In this section I turn to 12 crystals of two elements. Their Fermi velocity and density of states near the Fermi level, as listed below, come from calculations with WC that I carried out in FLEUR. The crystal structures used here had previously been relaxed with PBE. I have included the mean atomic mass for reference. It is taken from the formula, not computed.

```
crystal             mean atomic mass (u)  mean Fermi velocity (×10⁵ m/s)  DOS within 0.2 eV of the Fermi level (states/eV per atom)
HfH2 (fluorite)                     60.2                            2.80                                                      0.416
Nb2N (CdI2 type)                    66.6                            6.09                                                      0.393
YSc (R-3m)                          66.9                            2.61                                                      1.710
NiRu (Cmmm)                         79.9                            2.76                                                      1.843
CoAg (Cmmm)                         83.4                            3.25                                                      1.112
Ni2Pt (I4/mmm)                     104.2                            2.80                                                      1.624
HfRh3 (Cu3Au type)                 121.8                            4.19                                                      0.909
CuAu2 (P-3m1)                      152.5                           11.14                                                      0.297
PtSb (NiAs type)                   158.4                            7.45                                                      0.488
FePt3 (Cu3Au type)                 160.3                            2.97                                                      1.105
AgPb2 (P6/mmm)                     174.1                            8.37                                                      0.518
TaW (CsCl type)                    182.4                            6.87                                                      0.719
```

No crystal in the table exceeds CuAu2 in Fermi velocity (11.14 ×10⁵ m/s), and none falls below YSc (2.61 ×10⁵ m/s). There is a tendency, though not a strict one, for the Fermi velocity to decrease as the density of states near the Fermi level increases. I note an exception in HfRh3 and HfH2. Although HfRh3 has a higher density of states near the Fermi level (0.909 states/eV per atom) than HfH2 (0.416 states/eV per atom), its Fermi velocity of 4.19 ×10⁵ m/s is higher than the 2.80 ×10⁵ m/s found for HfH2.